Crystals of space group R-3m that contain silicon: formation energy, elastic constant C13 and mean nearest-neighbour distance

Calculations with PET-OMat-S in UPET 0.3.1 gave the formation energy, elastic constant C13 and mean nearest-neighbour distance of the 9 crystals of space group R-3m that contain silicon listed here.

```
crystal,formation energy (eV/atom),C13 (GPa),mean nearest-neighbour distance (Å)
Hf3Si3N8,-1.081,122,1.9008
V2SiC,-0.474,131,2.1726
NiIr3Si8,-0.459,157,2.4304
Co3Ni2Si10,-0.433,113,2.3078
Co4RuSi10,-0.408,125,2.3190
NbNiSi4,-0.278,83,2.3750
VNiSi4,-0.223,84,2.3624
TaNiSi4,-0.214,92,2.3717
Mg3AlSi8,0.085,29,2.5199
```

- The highest elastic constant C13 was calculated for NiIr3Si8, at 157 GPa, and the lowest elastic constant C13 for Mg3AlSi8, at 29 GPa.
- The crystals with the higher formation energy generally had the lower elastic constant C13.
- Compared with Hf3Si3N8, NiIr3Si8 had a higher formation energy, -0.459 eV/atom against -1.081 eV/atom, but a higher elastic constant C13, 157 GPa against 122 GPa, contrary to the tendency.
- Down the group, the elastic constant C13 did not change in one direction throughout: VNiSi4 84 GPa, NbNiSi4 83 GPa, TaNiSi4 92 GPa.